This table covers 6 crystals of space group Cmmm. For each crystal it gives the Fermi velocity and mean nearest-neighbour distance. The values come from calculations with PBE in GPAW 26.7.0.

| crystal | mean Fermi velocity (×10⁵ m/s) | mean nearest-neighbour distance (Å) |
|---|---|---|
| HfTi | 2.9 | 2.95 |
| ReMo | 6.8 | 2.71 |
| TaMo3 | 6.9 | 2.73 |
| TaW3 | 7.2 | 2.75 |
| WSi | 7.8 | 2.56 |
| AlCu | 8.8 | 2.54 |

As a rule, a higher Fermi velocity goes with a smaller mean nearest-neighbour distance in this table. Compare TaW3 with ReMo. TaW3 has a Fermi velocity of 7.2 ×10⁵ m/s, ReMo one of 6.8 ×10⁵ m/s. Still, TaW3 has a larger mean nearest-neighbour distance, with 2.75 Å against 2.71 Å. HfTi has the largest mean nearest-neighbour distance, with 2.95 Å. AlCu has the smallest, with 2.54 Å.